Computed maximum atomic spin moment and density of states near the Fermi level for films that contain iron

We calculate the maximum atomic spin moment and density of states near the Fermi level of 8 films that contain iron with PW91, using FLEUR, and collect the values in the table below. A relaxation with PBE precedes these calculations and supplies the crystal structures.

```
crystal,crystal structure,film,max. spin moment of an atom (μB),DOS within 0.2 eV of the Fermi level (states/eV per atom)
FeCo2(0001),CdI2 type,6.2 Å,2.568,1.132
Fe4Ni3Ru2(10-10),–,"10 Å, Ru at the surface",2.615,1.264
Fe3Si(110),Fm-3m,7.9 Å,2.634,0.929
FeRu4(10-10),–,"12 Å, Fe at the surface",2.671,1.182
Fe2Co(010),Fmmm,10.1 Å,2.773,0.784
Fe2Ni(001),I4/mmm,16.6 Å,2.795,0.889
Fe3Ni3Pt2(111),–,"9 Å, Ni at the surface",2.875,0.999
AlFeRh2(110),–,"8 Å, Fe at the surface",3.218,0.661
```

AlFeRh2(110) has the largest maximum atomic spin moment in the table, at 3.218 μB, and FeCo2(0001) the smallest, at 2.568 μB. Where the maximum atomic spin moment is larger, the density of states near the Fermi level is mostly lower. Fe3Ni3Pt2(111) departs from this tendency: its maximum atomic spin moment is larger than that of Fe2Co(010) (2.875 μB against 2.773 μB), yet its density of states near the Fermi level is higher (0.999 states/eV per atom against 0.784 states/eV per atom). The maximum atomic spin moment hardly separates Fe4Ni3Ru2(10-10) (2.615 μB) from Fe3Si(110) (2.634 μB), while the density of states near the Fermi level does: 1.264 states/eV per atom against 0.929 states/eV per atom.